### Formation energy, density and mean nearest-neighbour distance across crystals that contain sulfur

Calculations with PET-MAD-S 1.6 in UPET supplied the formation energy, density and mean nearest-neighbour distance for the 10 crystals that contain sulfur listed here. Unlike the other columns, the mean atomic mass was not calculated but derived from each formula.

\begin{tabular}{lrrrr}
\hline
crystal & formation energy (eV/atom) & density (g/cm³) & mean nearest-neighbour distance (Å) & mean atomic mass (u) \\
\hline
Na2In2S3 (C2/m) & -1.059 & 3.59 & 2.65 & 53.1 \\
BaTiS3 (cubic perovskite) & -1.958 & 4.15 & 2.61 & 56.3 \\
HfS2 (Fd-3m) & -1.833 & 5.80 & 2.55 & 80.9 \\
Sn4Se7S (P1) & -0.393 & 4.71 & 2.51 & 88.3 \\
MgCd2S3 (I-4m2) & -1.111 & 3.91 & 2.50 & 57.6 \\
Mg4Ga2Ag2Se7S (Pm) & -1.019 & 4.27 & 2.45 & 64.8 \\
Zn3CdSeS3 (Cm) & -0.926 & 4.62 & 2.37 & 60.5 \\
ZnAg2GeS4 (I-4) & -0.513 & 4.66 & 2.33 & 60.2 \\
CdAu2SiS4 (I-42m) & -0.388 & 6.29 & 2.29 & 82.8 \\
Cu3AsS4 (Pmn2\_1) & -0.308 & 4.51 & 2.26 & 49.2 \\
\hline
\end{tabular}

Read row by row, the table suggests that the mean atomic mass mostly follows the density upward. The trend fails for Cu3AsS4 against MgCd2S3: Cu3AsS4 leads in density (4.51 g/cm³ against 3.91 g/cm³), but its mean atomic mass is lower (49.2 u against 57.6 u). The atoms of MgCd2S3 are heavier than those of Cu3AsS4, yet MgCd2S3 is the less dense crystal. The reason is its larger volume per atom, 24.424 Å³ compared with 18.139 Å³. Also at odds with the trend are ZnAg2GeS4 and Mg4Ga2Ag2Se7S. The density of ZnAg2GeS4, 4.66 g/cm³, is higher than that of Mg4Ga2Ag2Se7S, 4.27 g/cm³, whereas the mean atomic mass of ZnAg2GeS4, 60.2 u, is lower than the 64.8 u found for Mg4Ga2Ag2Se7S. The lower density of Mg4Ga2Ag2Se7S compared with ZnAg2GeS4 follows entirely from the space its atoms occupy: 25.215 Å³ per atom, against 21.487 Å³. This outweighs their greater mass. A close match in density does not guarantee a close match in mean atomic mass. Sn4Se7S and ZnAg2GeS4 lie at 4.71 g/cm³ and 4.66 g/cm³ in the one, yet at 88.3 u and 60.2 u in the other.